Table of shear modulus, formation energy and density for crystals that contain silver

Listed here are the shear modulus, formation energy and density of 14 crystals that contain silver. Each value was computed with PBEsol in the unnamed plane-wave code.

| crystal | shear modulus (GPa) | formation energy (eV/atom) | density (g/cm³) |
|---|---|---|---|
| AgMo3 (Cu3Au type) | 98 | 0.381 | 10.69 |
| AgMo3 (Pm-3n) | 67 | 0.366 | 10.61 |
| Ag2SnTe3 (Cmc2_1) | 13 | −0.064 | 6.12 |
| ZnAg3Pt4 (I4/mmm) | 51 | −0.070 | 15.82 |
| Ag2HgSnTe3S (Cc) | 14 | −0.123 | 6.49 |
| Sc2Hf2Cu3Ag (I4mm) | 30 | −0.146 | 9.00 |
| Zn3AgPt4 (I4/mmm) | 69 | −0.395 | 15.57 |
| AlGaAg2S4 (P3m1) | 31 | −0.581 | 5.05 |
| KAgTe (P4/nmm) | 12 | −0.593 | 5.19 |
| Zn2AlAgS2O2 (Fmm2) | 25 | −1.153 | 4.80 |
| Na3Ag2Cl5 (Immm) | 13 | −1.280 | 3.63 |
| AlGaAg2O4 (P-3m1) | 56 | −1.651 | 6.84 |
| Al2GaAg3O6 (C2/m) | 59 | −1.774 | 6.67 |
| Sc2AgAuO4 (P-6m2) | 42 | −2.293 | 7.04 |

AgMo3 (Cu3Au type) has the highest shear modulus in the table, 98 GPa. KAgTe has the lowest shear modulus, 12 GPa. In general, the higher the shear modulus, the higher the density. An exception is AgMo3 (Pm-3n). It has a higher shear modulus than ZnAg3Pt4 (67 GPa and 51 GPa), yet a lower density (10.61 g/cm³ and 15.82 g/cm³). The 3 crystals that contain tellurium have a mean shear modulus of 13 GPa. The rest average 49 GPa.

Calculations of this kind do not show whether all of these crystals can be made. Some exist only on paper.